### Overview of mean nearest-neighbour distance, ionisation energy, electron affinity and band gap for films that contain oxygen

Here we collect 10 films that contain oxygen and their mean nearest-neighbour distance, ionisation energy, electron affinity and band gap. Every value was calculated with PBEsol, using VASP 6.6.1.

| crystal | crystal structure | film | mean nearest-neighbour distance (Å) | ionisation energy (eV) | electron affinity (eV) | band gap (eV) |
|---|---|---|---|---|---|---|
| TiO2(10-11) | P6_222 | 7.8 Å | 1.81 | 7.91 | 4.501 | 3.4 |
| V2CdO6(010) | C2/m | 5.4 Å | 1.74 | 7.61 | 4.949 | 2.7 |
| TaInO4(010) | P2/c | 5.8 Å | 1.94 | 7.18 | 4.338 | 2.8 |
| SiO2(100) | P4_12_12 | 10.1 Å | 1.58 | 7.05 | 4.749 | 2.3 |
| Al2O3(100) | – | 12 Å, Al at the surface | 1.79 | 6.96 | 2.582 | 4.4 |
| ZrGeO4(101) | I4_1/a | 13.3 Å | 1.83 | 6.13 | 2.727 | 3.4 |
| BaTa2O6(100) | Pbam | 9.1 Å | 2.00 | 5.86 | 3.116 | 2.7 |
| MnWO4(001) | P2/c | 5.0 Å | 1.82 | 5.81 | 4.176 | 1.6 |
| HfWO4(100) | P2_1 | 9.8 Å | 2.00 | 4.58 | 4.268 | 0.3 |
| Sr2PdO3(001) | – | 13 Å, Sr at the surface | 2.17 | 2.81 | 2.558 | 0.3 |

Sr2PdO3(001) comes out with the largest mean nearest-neighbour distance, at 2.17 Å, while SiO2(100) has the smallest mean nearest-neighbour distance, at 1.58 Å. There is a rough trend that the mean nearest-neighbour distance is smaller where the ionisation energy is higher. TiO2(10-11) and SiO2(100) do not follow this. The ionisation energy of TiO2(10-11) is higher (7.91 eV versus 7.05 eV), but its mean nearest-neighbour distance of 1.81 Å is larger than the 1.58 Å of SiO2(100).